**Data brief: distance to the site's neighbours and change in volume per atom of silver-doped crystals**

Each row is one of 6 silver-doped crystals. The columns give distance to the site's neighbours and change in volume per atom. Every value was calculated with optPBE-vdW, using VASP 6.6.1.

| crystal | crystal structure | defect | mean distance to neighbours (Å) | change in volume (%) |
|---|---|---|---|---|
| ZnO | zinc blende | Ag-doped, cell of 32 atoms | 2.25 | 1.84 |
| ScVO4 | I4_1/a | Ag-doped, cell of 24 atoms | 2.01 | 0.70 |
| CuBS2 | I-42d | Ag-doped, cell of 40 atoms | 2.46 | 1.43 |
| PtSi | Pnma | Ag-doped, cell of 32 atoms | 2.78 | 0.60 |
| HfCu2Te3 | C2/m | Ag-doped, cell of 24 atoms | 2.89 | 1.49 |
| InPt7 | Fm-3m | Ag-doped, cell of 32 atoms | 2.84 | −0.56 |

No crystal here exceeds Ag-doped HfCu2Te3 in distance to the site's neighbours, at 2.89 Å. None falls below Ag-doped ScVO4, at 2.01 Å. The distance to the site's neighbours and the change in volume per atom show no clear relation in this table.